## Crystals that contain lithium compared by band gaps

The table below lists the band gaps of 7 crystals that contain lithium, calculated with MS2 in GPAW. Relaxation of the crystal structures had been carried out with r2SCAN beforehand. Mean atomic masses were derived from the formulas, not obtained from the calculations.

```
crystal           structure  mean atomic mass (u)  band gap (eV)
LiCl              rock salt                  21.2          7.216
Li2O           antifluorite                  10.0          5.335
NaLiSc2Hf4O12            Pm                  51.3          4.475
Na2LiScCl6            Fm-3m                  31.1          4.324
LiInSe2            I4_1/amd                  69.9          0.710
LiNbSe3                C2/m                  67.4          0.310
LiGa2Rh             Heusler                  62.3          0.000
```

By and large, mean atomic mass decreases as band gap increases across these crystals. One exception: LiInSe2 has the larger band gap (0.710 eV against 0.000 eV for LiGa2Rh), yet its mean atomic mass (69.9 u) is higher than that of LiGa2Rh (62.3 u).